Calculated change in volume per atom and substitution energy of tin-doped crystals

The following table gives calculated change in volume per atom and substitution energy for 14 tin-doped crystals. The calculations used MACE-MPA-0 as implemented in MACE 0.3.16.

| crystal | crystal structure | defect | change in volume (%) | substitution energy (eV) |
|---|---|---|---|---|
| La4BiSb3 | Pm-3m | Sn-doped, cell of 32 atoms | -0.141 | 1.02 |
| Al2In2SbAs3 | R3m | Sn-doped, cell of 32 atoms | -0.115 | 0.56 |
| Ge | P4_32_12 | Sn-doped, cell of 48 atoms | 0.632 | 0.29 |
| InS | Pnnm | Sn-doped, cell of 32 atoms | 0.702 | 0.31 |
| GaFe3 | Cu3Au type | Sn-doped, −0.75% biaxial strain in the (001) plane, cell of 32 atoms | 1.251 | 1.04 |
| AlPt3 | P4/mbm | Sn-doped, cell of 32 atoms | 1.314 | 1.56 |
| Si | C2/m | Sn-doped, cell of 32 atoms | 2.097 | 0.34 |
| AlGa | R-3m | Sn-doped, cell of 32 atoms | 2.126 | 0.42 |
| GaN | zinc blende | Sn-doped, cell of 32 atoms | 2.133 | 1.80 |
| LiGaTe2 | R3m | Sn-doped, cell of 28 atoms | 2.494 | 0.43 |
| GaAlN2 | P3m1 | Sn-doped, cell of 32 atoms | 2.661 | 2.03 |
| Al5InN6 | P31m | Sn-doped, cell of 36 atoms | 2.878 | 3.31 |
| ThTc2Si2 | I4/mmm | Sn-doped, +1.6% biaxial strain in the (001) plane, cell of 25 atoms | 3.610 | 1.73 |
| AlNi | CsCl type | Sn-doped, cell of 32 atoms | 3.713 | 3.70 |

The substitution energy is highest for Sn-doped AlNi, with 3.70 eV, and lowest for Sn-doped Ge, with 0.29 eV. On the whole, the substitution energy increases with the change in volume per atom, though the trend admits exceptions. One departure from the trend concerns Sn-doped Si and Sn-doped La4BiSb3. The change in volume per atom is 2.097 % for Sn-doped Si and -0.141 % for Sn-doped La4BiSb3, while the substitution energy is 0.34 eV and 1.02 eV respectively, so the substitution energy of Sn-doped Si is lower. Likewise, Sn-doped LiGaTe2 and Sn-doped AlPt3 do not follow the pattern. With 2.494 %, Sn-doped LiGaTe2 has the larger change in volume per atom of the two, compared with 1.314 % for Sn-doped AlPt3, yet the substitution energy of Sn-doped LiGaTe2 (0.43 eV) is lower than that of Sn-doped AlPt3 (1.56 eV). Of the entries, 3 contain nitrogen. Their substitution energy averages 2.38 eV, against 1.04 eV for the others.

The defects are neutral, and their energies refer to atoms exchanged with the pure elements.